For 15 crystals of 5 elements, the birefringence and minimum optical phonon frequency were calculated with PBE using VASP 6.6.1, and the results are collected in the table below.

```
crystal      structure  birefringence, extraordinary less ordinary index  min. optical phonon at Γ (cm⁻¹)
BaSrHfSnO6         I-4                                            0.0186                            −43.7
Li2ZrAlBO6         R3m                                           −0.1024                           −229.4
BaNa2MgP2O8        P-3                                           −0.0081                             78.3
SrLaZnSbO6       F-43m                                            0.0000                           −218.9
SrLaTlWO6        F-43m                                            0.0000                           −160.6
Na2ZrAlBO6         R3m                                           −0.1115                           −182.7
NaBe2BO3F2         R32                                           −0.0989                            −61.4
BaSrZrSnO6         I-4                                            0.0217                            −47.0
KCaCO3F          P-6m2                                           −0.1280                             77.0
KNaNbSbO6        F-43m                                            0.0000                            −33.3
KBe2BO3F2          R32                                           −0.0915                             80.2
RbSrLaWO6        F-43m                                            0.0000                           −156.5
CsBe2BO3F2         R32                                           −0.0672                             66.4
K2ZrAlBO6          R3m                                           −0.1391                            −50.8
KSrCO3F          P-6m2                                           −0.1201                             66.1
```

For this set of crystals, the minimum optical phonon frequency neither rises nor falls consistently with the birefringence. Of the crystals in the table, BaSrZrSnO6 has the highest birefringence (0.0217) and K2ZrAlBO6 the lowest birefringence (-0.1391). In the table of phonon frequencies, a negative value is the usual way of writing an imaginary frequency. An imaginary frequency means that the structure is not stable in this form.